**Films with (11-20) faces: surface energy, mean nearest-neighbour distance and band gap**

All values in the table are calculated. They cover the surface energy, mean nearest-neighbour distance and band gap of 10 films with (11-20) faces and come from r2SCAN runs in the unnamed plane-wave code.

| crystal | crystal structure | film | surface energy (J/m²) | mean nearest-neighbour distance (Å) | band gap (eV) |
|---|---|---|---|---|---|
| SiC(11-20) | R3m | 6.2 Å | 2.9 | 1.731 | 0.00 |
| Pd2Te3(11-20) | R-3 | 10.6 Å | 0.4 | 2.671 | 0.00 |
| VMoN2(11-20) | P-6m2 | 4.2 Å | 2.7 | 1.991 | 0.00 |
| Ti2CS(11-20) | P6_3/mmc | 6.3 Å | 2.4 | 2.150 | 0.00 |
| TiCrC2(11-20) | R-3m | 7.3 Å | 3.0 | 1.973 | 0.00 |
| MoP(11-20) | WC type | 8.0 Å | 2.6 | 2.409 | 0.00 |
| Ta2AlC(11-20) | P6_3/mmc | 4.6 Å | 2.8 | 2.268 | 0.00 |
| ZrHf(11-20) | WC type | 9.5 Å | 1.9 | 3.040 | 0.00 |
| Au2PtIr(11-20) | P-6m2 | 4.1 Å | 1.6 | 2.607 | 0.00 |
| YScInN3(11-20) | P3m1 | 5.0 Å | 2.4 | 2.142 | 0.68 |

In most cases a crystal with a larger mean nearest-neighbour distance has a lower surface energy. Compare Ta2AlC(11-20) and YScInN3(11-20): 2.268 Å against 2.142 Å for the mean nearest-neighbour distance, but 2.8 J/m² against 2.4 J/m² for the surface energy, so the surface energy of Ta2AlC(11-20) is higher despite its larger mean nearest-neighbour distance. ZrHf(11-20) has the largest mean nearest-neighbour distance in the table (3.040 Å), and SiC(11-20) the smallest mean nearest-neighbour distance (1.731 Å).